Computed band gap and mean nearest-neighbour distance for crystals that contain nitrogen

The 10 crystals that contain nitrogen in the table below were treated with RPBE in SIESTA 5.4.2, and their calculated band gap and mean nearest-neighbour distance are listed. Unlike the other columns, the mean atomic mass is obtained from the formula rather than from the calculations.

```
crystal     structure  band gap (eV)  mean atomic mass (u)  mean nearest-neighbour distance (Å)
B2PN             P3m1            0.7                 16.65                               1.7081
AlN       zinc blende            3.3                 20.49                               1.9120
Ga3AlN4          P3m1            2.1                 36.52                               1.9566
ScAlN2            R3m            3.0                 24.99                               1.9722
Al2PN             R3m            0.0                 24.74                               2.0534
VN          NiAs type            0.0                 32.47                               2.0861
TiWN             P3m1            0.0                 81.90                               2.1098
HfTi2N3          C2/c            0.0                 52.71                               2.1690
Al2GaP2N         P3m1            0.0                 33.27                               2.1724
Sc3AlN4          Cmmm            0.4                 27.23                               2.1999
```

In general, the band gap tends to be smaller where the mean nearest-neighbour distance is larger. This tendency is not without exceptions. Sc3AlN4 has a larger mean nearest-neighbour distance than Al2PN (2.1999 Å against 2.0534 Å), yet its band gap is larger (0.4 eV against 0.0 eV). A further exception is ScAlN2: its mean nearest-neighbour distance of 1.9722 Å is larger than that of B2PN (1.7081 Å), yet its band gap, 3.0 eV, is larger than the 0.7 eV found for B2PN. Averaged over the 6 crystals that contain aluminium, the band gap is 1.5 eV. For the other crystals the mean is 0.2 eV. Measured band gaps are usually larger than those calculated with RPBE.